### Mean nearest-neighbour distance and bulk modulus of crystals of three elements

For 15 crystals of three elements I computed the mean nearest-neighbour distance and bulk modulus with AM05. The calculations were carried out in VASP 6.6.1, and the table summarizes the results.

```
crystal,structure,mean nearest-neighbour distance (Å),bulk modulus (GPa)
FeRu2Sn,Heusler,2.6557,227
FeRu2Pb,Heusler,2.6929,208
Al2NiRu,P4/mmm,2.5333,193
HfPdGe,half-Heusler,2.6203,151
ZrPdGe,half-Heusler,2.6355,144
ThPtSn,half-Heusler,2.9148,120
ThNiSn,half-Heusler,2.8120,108
ThPdSn,half-Heusler,2.9052,108
Be4Se3O,P-43m,1.9376,95
AlAgTe2,P3m1,2.7340,55
Zn3Te2Se,P3m1,2.5404,51
Zn3CdTe4,P-43m,2.6679,45
NaHO,Cmcm,1.4239,23
NaHO,P2_1/m,1.4240,23
CsSnI3,cubic perovskite,3.3708,16
```

In this set, the bulk modulus is highest for FeRu2Sn and lowest for CsSnI3, at 227 GPa and 16 GPa respectively. Across this set, the bulk modulus does not follow the mean nearest-neighbour distance in any clear way. I find a clear difference in bulk modulus between HfPdGe and Zn3CdTe4, 151 GPa against 45 GPa, even though their mean nearest-neighbour distances are close at 2.6203 Å and 2.6679 Å.